**Crystals that contain gallium: effective electron mass, effective hole mass and minimum direct gap**

For this part of the report we calculated the effective electron mass, effective hole mass and minimum direct gap of 6 crystals that contain gallium using LDA in GPAW 26.7.0, and the results are collected in the table. All crystal structures come from an earlier relaxation with r2SCAN. The mean atomic mass column is simply worked out from each formula.

| crystal | structure | electron mass (mₑ) | hole mass (mₑ) | mean atomic mass (u) | minimum direct gap (eV) |
|---|---|---|---|---|---|
| AlGa3O6 | R3 | 0.3 | 1.439 | 33 | 3.5 |
| LuAl2GaO6 | R3 | 0.4 | 3.006 | 39 | 4.0 |
| YGaO3 | R3c | 0.5 | 2.090 | 41 | 3.9 |
| GaB5As6 | Pmm2 | 0.3 | 0.275 | 48 | 0.4 |
| Mg2GaCuSe4 | I-42m | 0.1 | 0.411 | 62 | 0.9 |
| GaBiO3 | I4/mcm | 0.2 | 1.546 | 65 | 1.5 |

In general, the effective hole mass and the minimum direct gap go up together, although not in every case. GaBiO3 and AlGa3O6 depart from this pattern. The effective hole mass is larger for GaBiO3 (1.546 mₑ) than for AlGa3O6 (1.439 mₑ), yet the minimum direct gap of GaBiO3, at 1.5 eV, is smaller than the 3.5 eV found for AlGa3O6. The largest minimum direct gap we found belongs to LuAl2GaO6, at 4.0 eV. The smallest belongs to GaB5As6, at 0.4 eV.